## Calculated distance to the site's neighbours, maximum gap near the Fermi level and substitution energy for point defects in crystals that contain oxygen

None of the numbers in this table were measured. They are the distance to the site's neighbours, maximum gap near the Fermi level and substitution energy of 10 point defects in crystals that contain oxygen, computed with r2SCAN in the unnamed plane-wave code.

| crystal | crystal structure | defect | mean distance to neighbours (Å) | max. gap near the Fermi level (eV) | substitution energy (eV) |
|---|---|---|---|---|---|
| Cu2O | Pn-3m | Pt-doped, cell of 24 atoms | 2.033 | 0.525 | 0.9 |
| HfO2 | Pbca | N-doped, cell of 48 atoms | 2.212 | 3.256 | 5.6 |
| In2O3 | R-3c | Ga-doped, cell of 30 atoms | 2.048 | 1.854 | -0.2 |
| AlAgO2 | P6_3/mmc | Tl-doped, cell of 32 atoms | 2.162 | 1.522 | 8.5 |
| Cd3Cu2Sn3O8 | C2 | Al-doped, cell of 32 atoms | 1.798 | 0.797 | -2.4 |
| ZrO2 | P2_1/c | Bi-doped, cell of 48 atoms | 2.268 | 2.682 | 8.9 |
| SiO2 | P3_221 | Pd-doped, cell of 54 atoms | 1.906 | 3.848 | 11.8 |
| YTaO4 | C2/c | Mo-doped, cell of 24 atoms | 1.874 | 2.389 | 3.8 |
| MgZnO2 | R-3m | Bi-doped, cell of 32 atoms | 2.334 | 2.056 | 5.3 |
| ZnGa2O4 | spinel | Co-doped, cell of 28 atoms | 1.934 | 2.336 | 1.9 |

The largest maximum gap near the Fermi level belongs to Pd-doped SiO2 (3.848 eV), while Pt-doped Cu2O has the smallest (0.525 eV). As a rule of thumb, the maximum gap near the Fermi level follows the substitution energy here. A crystal whose substitution energy is higher mostly has a maximum gap near the Fermi level that is larger. The tendency does not hold everywhere. Compared with Mo-doped YTaO4, Tl-doped AlAgO2 has a higher substitution energy (8.5 eV against 3.8 eV) but a smaller maximum gap near the Fermi level (1.522 eV against 2.389 eV).

All defects are treated as neutral, with energies given for atoms exchanged with the pure elements.